Single layers compared by band gap, electron affinity and ionisation energy

For 6 single layers, band gap, electron affinity and ionisation energy were computed using HISS in the unnamed code, and the results are collected below. All calculations start from structures relaxed with r2SCAN+rVV10.

| crystal | band gap (eV) | electron affinity (eV) | ionisation energy (eV) |
|---|---|---|---|
| Sn3Se3S | 0.9 | 4.4 | 5.341 |
| Ag2WSe4 | 2.1 | 3.8 | 5.849 |
| PbO | 3.7 | 1.8 | 5.589 |
| CoMoTeO6 | 4.3 | 4.5 | 8.816 |
| PdN2O6 | 4.8 | 4.3 | 9.170 |
| ZnMoO4 | 5.2 | 4.3 | 9.488 |

Of all entries, ZnMoO4 has the highest ionisation energy (9.488 eV) and Sn3Se3S the lowest (5.341 eV). Sorting by band gap puts the crystals roughly, but not strictly, in order of rising ionisation energy. Not every pair fits. PbO has 3.7 eV for the band gap and Ag2WSe4 has 2.1 eV, but the ionisation energy of PbO (5.589 eV) is lower than that of Ag2WSe4 (5.849 eV).